### Elastic constant C33, Young's modulus and elastic constant C13 of crystals of three elements

This entry collects calculated values of the elastic constant C33, Young's modulus and elastic constant C13 for 14 crystals of three elements. All calculations were carried out in MACE 0.3.16 at the MACE-MPA-0 level.

\begin{tabular}{lrrr}
\hline
crystal & C33 (GPa) & Young's modulus (GPa) & C13 (GPa) \\
\hline
MoSiC2 (P6\_3mc) & 303.2 & 226.3 & 114 \\
HfV2Co2 (I4/mmm) & 189.2 & 98.3 & 125 \\
Fe5CuSe6 (R-3) & 96.3 & 75.6 & 30 \\
In2TeSe (P4/mmm) & 47.5 & 41.7 & 27 \\
LuGaO3 (R3c) & 189.3 & 174.6 & 89 \\
BaLi2O2 (I4\_1/amd) & 125.9 & 68.0 & 47 \\
GaBO3 (R-3c) & 273.0 & 251.2 & 89 \\
Zr2V3N5 (R-3m) & 411.1 & 274.4 & 190 \\
Mg2HgS3 (P3m1) & 86.9 & 47.5 & 37 \\
TaSiP (P4/nmm) & 301.1 & 233.4 & 95 \\
Zr4CoHg (I422) & 160.8 & 56.8 & 87 \\
ScAlN2 (P3m1) & 201.1 & 155.2 & 124 \\
LaTiSi (I4\_1md) & 111.7 & 63.0 & 64 \\
La2GaCu (P4/mmm) & 63.9 & 53.8 & 42 \\
\hline
\end{tabular}

In general, a higher Young's modulus goes together with a higher elastic constant C33 in this set, although the relation is not strict. An exception is Fe5CuSe6 compared with Zr4CoHg: its Young's modulus is higher, 75.6 GPa against 56.8 GPa, yet its elastic constant C33, 96.3 GPa, is lower than the 160.8 GPa of Zr4CoHg. GaBO3 is a further exception when compared with MoSiC2. Its Young's modulus is higher (251.2 GPa, compared with 226.3 GPa for MoSiC2), whereas its elastic constant C33 is lower (273.0 GPa, compared with 303.2 GPa).